Each row of the table below is one of 7 single layers. The columns give the ionisation energy and mean nearest-neighbour distance, which we calculated with PBE in VASP.

| crystal | ionisation energy (eV) | mean nearest-neighbour distance (Å) |
|---|---|---|
| ZnSiCl6 | 7.59 | 2.27 |
| ZnCdCl4 | 7.93 | 2.52 |
| LiInCl4 | 8.05 | 2.54 |
| Hf3TeSe4S | 5.35 | 2.64 |
| CaZnCl4 | 7.94 | 2.55 |
| BiSbTe2S | 5.22 | 2.95 |
| Ge2BrN | 4.85 | 2.16 |

In this set of crystals, the mean nearest-neighbour distance told us little about the ionisation energy. We saw no clear pattern between them. The mean nearest-neighbour distance was largest for BiSbTe2S at 2.95 Å and smallest for Ge2BrN at 2.16 Å.